Summary of Young's modulus, Debye temperature and minimum optical phonon frequency in crystals that contain carbon

MACE-MPA-0 calculations in MACE 0.3.16 give the Young's modulus, Debye temperature and minimum optical phonon frequency shown below for 19 crystals that contain carbon.

```
crystal    structure  Young's modulus (GPa)  elastic Debye temperature (K)  min. optical phonon at Γ (cm⁻¹)
ZrHfSiC       P4/mmm                    238                            454                            -63.6
TiTaC          P-3m1                    190                            377                             53.0
Ta7WSi2C6         Cm                    270                            400                             56.3
Si4Sn3C           Pm                     70                            287                             57.0
Si2Ge2SnC       P3m1                     90                            336                             58.3
Ti2Ta2CN          Pm                    238                            421                             73.6
Ta4NbV3C4         Pm                    250                            418                             73.8
HfNb2CN2        P3m1                    332                            529                             81.8
Ti2Si3C5         R3m                    210                            710                             85.0
Ta2Cr2CN3       C2/m                    287                            495                             89.8
GeSn2C         P-4m2                     72                            251                             92.0
Si3CO8            P1                     71                            498                             95.8
TaNb2C3        P-3m1                    484                            650                            100.4
Zr6CN5          Cmmm                    368                            653                            135.4
TiTaNb2C4     P4/mmm                    505                            717                            143.6
HfNbCN          P3m1                    390                            557                            148.9
Ti2NbCN2        Imm2                    415                            787                            149.4
Si5SnC6           R3                    325                            844                            173.0
TiNbC2        P4/mmm                    483                            831                            212.1
```

Broadly, a crystal with a higher Debye temperature also has a higher minimum optical phonon frequency. This does not hold for ZrHfSiC and GeSn2C. Although ZrHfSiC has the higher Debye temperature (454 K against 251 K), its minimum optical phonon frequency of -63.6 cm⁻¹ is lower than the 92.0 cm⁻¹ of GeSn2C. Of all entries, Si5SnC6 has the highest Debye temperature, at 844 K, and GeSn2C the lowest, at 251 K. Averaged over the 7 crystals that contain niobium, the Debye temperature is 641 K. For the rest it is 477 K.

A negative entry in this table stands for an imaginary phonon frequency and shows that the structure is unstable as given.